The table below lists formation energy and mean nearest-neighbour distance for 10 crystals that contain titanium. All values were calculated at the PBE level with VASP.

| crystal | structure | formation energy (eV/atom) | mean nearest-neighbour distance (Å) |
|---|---|---|---|
| TiNiSi | half-Heusler | -0.76 | 2.41 |
| Ti3Mo3Si2C4 | P-3m1 | -0.54 | 2.21 |
| TiNbAl2 | P3m1 | -0.07 | 2.83 |
| HfTiPb2Se6 | Pmm2 | -0.78 | 2.58 |
| TiCdSeC | Pmm2 | -0.10 | 2.19 |
| TiBiO3 | R3m | -2.00 | 2.05 |
| TiAl2Ag | P-6m2 | -0.22 | 2.81 |
| ZrTi2Pb3O9 | P4mm | -2.38 | 2.04 |
| TiIrRu2O8 | P2/m | -1.45 | 1.98 |
| ZrTiTa2Si4 | Pmm2 | -0.37 | 2.63 |

In general, the formation energy is higher where the mean nearest-neighbour distance is larger. The relation is a tendency, not a rule. The tendency does not hold for HfTiPb2Se6 compared with TiCdSeC. With a larger mean nearest-neighbour distance (2.58 Å, against 2.19 Å for TiCdSeC), HfTiPb2Se6 has a lower formation energy, -0.78 eV/atom against -0.10 eV/atom. The mean formation energy is -1.94 eV/atom over the 3 crystals that contain oxygen and -0.41 eV/atom over all other entries. The formation energy ranges from -2.38 eV/atom for ZrTi2Pb3O9 to -0.07 eV/atom for TiNbAl2.